Effective electron mass and band gap of crystals that contain copper

We calculated effective electron mass and band gap for 6 crystals that contain copper with PBE+U, using VASP. The table gives the results. The underlying structures come from a prior relaxation with PBE.

```
crystal            electron mass (mₑ)  band gap (eV)
Na6CuAgO4 (R-3)                   0.7            1.9
Na3CuO2 (R-3c)                    0.6            2.0
ScInCu2O4 (P-31m)                 0.6            1.5
ScInCu2O4 (P312)                  0.5            1.5
CuAgBr2 (R3m)                     0.2            1.2
In2Cu2Te3S (C2)                   0.1            0.4
```

Crystals with a larger effective electron mass mostly have a larger band gap. The trend does not hold for Na6CuAgO4 and Na3CuO2. With 0.7 mₑ against 0.6 mₑ, the effective electron mass of Na6CuAgO4 is larger, while its band gap, 1.9 eV against 2.0 eV, is smaller. Of the crystals listed, 3 contain indium. Their mean band gap is 1.1 eV, compared with 1.7 eV for the others. The band gap is largest for Na3CuO2, at 2.0 eV, and smallest for In2Cu2Te3S, at 0.4 eV.